**Table of ionisation energy and mean nearest-neighbour distance for films that contain titanium**

Here the calculated ionisation energy and mean nearest-neighbour distance are shown for 8 films that contain titanium. The values come from LDA calculations carried out in Quantum ESPRESSO.

| crystal | crystal structure | film | ionisation energy (eV) | mean nearest-neighbour distance (Å) |
|---|---|---|---|---|
| TiSiO4(010) | Cmmm | 6.2 Å | 8.04 | 1.769 |
| TiClF(11-20) | P6_3/mmc | 8.1 Å | 4.33 | 2.130 |
| Hf3Ti2O10(100) | – | 9 Å, Ti at the surface | 6.13 | 1.964 |
| HfTiO4(100) | P-42_1m | 9.3 Å | 7.88 | 1.872 |
| TiO2(010) | Pnma | 7.4 Å | 8.04 | 1.798 |
| Sc2TiSiO7(010) | Cm | 8.6 Å | 6.68 | 1.758 |
| ZrTiO4(100) | P2_1 | 14.5 Å | 7.54 | 1.944 |
| SrTiO3(100) | I4/mcm | 8.2 Å | 6.54 | 1.974 |

As a general tendency, the ionisation energy and the mean nearest-neighbour distance move in opposite directions: crystals whose ionisation energy is higher usually have a smaller mean nearest-neighbour distance. One exception is HfTiO4(100) compared with Sc2TiSiO7(010): its ionisation energy is higher, 7.88 eV against 6.68 eV, but its mean nearest-neighbour distance of 1.872 Å is larger than the 1.758 Å of Sc2TiSiO7(010).